Work function and surface energy of films with (010) faces

The table lists the work function and surface energy of 14 films with (010) faces, calculated with PBEsol in GPAW.

```
crystal            crystal structure    film  work function (eV)  surface energy (J/m²)
Ta2S5(010)                      Pmmn  21.9 Å                5.39                   0.58
CuSe2(010)                      Pnnm  15.3 Å                5.03                   0.27
WMo(010)                        Cmmm  13.4 Å                4.79                   3.34
Zr2GaBi(010)                    Amm2   3.9 Å                4.05                   1.56
Al2GaInTe3Se(010)               Immm  11.7 Å                4.17                   0.29
SiGeSn2(010)                      Cm   5.5 Å                4.30                   0.42
MgFeF4(010)                     Cmmm   6.8 Å                4.57                   0.57
NaLiGa8(010)                    C2/m   8.4 Å                3.92                   0.67
Al3Ir(010)                      C2/m   7.3 Å                4.46                   1.70
Si3GeSnC3(010)                    Cm  10.3 Å                4.95                   1.89
CaBi2(010)                      Cmcm   8.4 Å                3.35                   0.65
Al7Co(010)                      C2/m   5.7 Å                4.21                   1.24
TiSe(010)                       Pnma   5.1 Å                3.96                   1.23
Ba2SrSi6(010)                   C2/m   8.0 Å                3.34                   0.63
```

The data give no clear sign that the surface energy depends on the work function. WMo(010) shows the highest surface energy, 3.34 J/m². At the other end, CuSe2(010) has the lowest surface energy, 0.27 J/m². A similar work function does not guarantee a similar surface energy. CuSe2(010) and Si3GeSnC3(010) have a work function of 5.03 eV and 4.95 eV but a surface energy of 0.27 J/m² and 1.89 J/m².